**Single layers: band gap, ionisation energy and electron affinity**

The following table gathers 10 single layers, together with their band gap, ionisation energy and electron affinity as calculated at the optB86b-vdW level in VASP 6.6.1. Before these calculations, all structures were relaxed with a different method, PBE.

```
crystal   band gap (eV)  ionisation energy (eV)  electron affinity (eV)
TiSnF8            3.928                   10.85                   6.925
ZrHfS4            1.190                    6.56                   5.374
GaInS2            1.844                    6.47                   4.623
Bi2TeSe2          1.069                    6.11                   5.044
W3MoS8            1.755                    5.94                   4.185
InS               1.662                    6.49                   4.831
Hf3SeS5           1.062                    6.27                   5.208
SnPS3             1.599                    5.95                   4.350
WMo3S8            1.693                    6.06                   4.367
GaS               2.286                    6.40                   4.117
```

On the whole, the ionisation energy rises along with the electron affinity: where the electron affinity is larger, the ionisation energy is usually higher too. Not every pair follows the trend. Compare WMo3S8 and GaS: the electron affinity is 4.367 eV for WMo3S8 and 4.117 eV for GaS, while the ionisation energy is 6.06 eV and 6.40 eV, so here the ionisation energy is lower for the crystal whose electron affinity is larger. As for the electron affinity, the two ends of the range are marked by TiSnF8 with 6.925 eV and by GaS with 4.117 eV.